Crystals that contain hafnium, calculated densities

Values of densities for 12 crystals that contain hafnium are given below. They were calculated with VASP 6.6.1 at the r2SCAN level. The atomic mass column is taken from the formula. It was not calculated.

| crystal | density (g/cm³) | mean atomic mass (u) |
|---|---|---|
| HfTa2W2C5 (C2/m) | 14.5 | 96.8 |
| HfTaN2 (P3m1) | 11.6 | 96.9 |
| Hf2TaIrO8 (Cmm2) | 9.9 | 71.5 |
| Hf2SnO6 (P-3m1) | 9.8 | 63.5 |
| HfTiMoN3 (Pm) | 9.6 | 60.7 |
| HfTa2Si6 (C222) | 8.8 | 78.8 |
| HfCdO3 (R-3) | 8.6 | 67.8 |
| Hf2WSiO8 (I-4m2) | 8.2 | 58.1 |
| HfTiB4 (P6/mmm) | 8.1 | 44.9 |
| Ce3HfO8 (Pm-3m) | 7.9 | 60.6 |
| Ba3HfTi2O9 (P-3m1) | 6.9 | 55.3 |
| HfTiGe2O6 (Fm-3m) | 6.3 | 46.8 |

For HfTa2W2C5 the density is 14.5 g/cm³, the highest value here. For HfTiGe2O6 it is 6.3 g/cm³, the lowest value. The density and the mean atomic mass tend to increase together in this table.

Hf2SnO6 and HfTa2Si6 go against this tendency. Hf2SnO6 has the higher density of the two (9.8 g/cm³ against 8.8 g/cm³). Yet its mean atomic mass is lower: 63.5 u against 78.8 u. HfTa2Si6 is less dense than Hf2SnO6 even though its atoms are heavier. This is because its atoms take up more room, at 14.9 Å³ per atom against 10.7 Å³. Mean density: 11.2 g/cm³ for the 4 crystals that contain tantalum, 8.2 g/cm³ for the rest.